All entries in the table below, the surface energy, minimum direct gap and ionisation energy of 11 films that contain antimony, are results of calculations with PBEsol performed in VASP 6.6.1.

```
crystal           crystal structure    film  surface energy (J/m²)  minimum direct gap (eV)  ionisation energy (eV)
CdSbS2Br(010)                  C2/m   3.9 Å                    0.2                    2.428                     6.2
Ga3SbP2(11-20)                 P3m1   4.0 Å                    0.5                    1.681                     5.3
AlSb(11-20)                wurtzite  10.9 Å                    0.6                    1.280                     5.0
Al4BSb5(100)                   Imm2   4.2 Å                    0.5                    1.256                     5.2
Al6SbAs3P2(010)                  Cm  12.1 Å                    0.9                    1.113                     5.1
Ga3InSb2AsP(010)                 Cm  10.5 Å                    0.5                    0.763                     4.8
Ga5Sb4As(100)                   I-4  19.0 Å                    0.7                    0.763                     4.7
Sb4Te5Se(010)                  C2/m   8.5 Å                    0.4                    0.656                     4.8
SbTe(10-10)                   P-3m1   5.0 Å                    0.4                    0.513                     4.6
ZnSnSbAs(11-20)                 R3m  10.6 Å                    0.5                    0.406                     4.8
AlBSbN(11-20)                   R3m   6.8 Å                    0.6                    0.376                     4.4
```

The ionisation energy and the minimum direct gap broadly go together: where the ionisation energy is higher, the minimum direct gap is usually larger as well. A counterexample is provided by ZnSnSbAs(11-20) and Ga5Sb4As(100). With an ionisation energy of 4.8 eV, ZnSnSbAs(11-20) lies above Ga5Sb4As(100) at 4.7 eV, but its minimum direct gap, at 0.406 eV, is smaller than the 0.763 eV found for Ga5Sb4As(100). Of the crystals in the table, CdSbS2Br(010) has the highest ionisation energy, at 6.2 eV, and AlBSbN(11-20) the lowest, at 4.4 eV.